All 11 crystals that contain niobium in the table were run with revPBE in SIESTA, and the columns give maximum zone-centre phonon frequency without LO shift and volume per atom.

```
crystal	max. phonon at Γ, no LO shift (cm⁻¹)	volume per atom (Å³)
NaNbO3 (R3m)	603.6	13.021
TaNbN2 (Imm2)	575.2	11.050
Ta2NbC3 (P-6)	772.4	12.379
NbRe2 (CdI2 type)	215.4	16.279
HfNb2O6 (C222)	865.1	24.282
NbIr3 (Cu3Au type)	161.6	15.210
NaNbS2 (P6_3/mmc)	399.2	18.551
KNbO3 (R3m)	591.2	13.814
Ta2Nb (CdI2 type)	193.7	19.091
TaNbP2 (Imm2)	392.4	16.108
TaNb2C3 (R32)	506.9	11.729
```

The largest volume per atom in the table belongs to HfNb2O6 at 24.282 Å³, and the smallest to TaNbN2 at 11.050 Å³. Comparing maximum zone-centre phonon frequency without LO shift with volume per atom across the table, I don't see a clear pattern.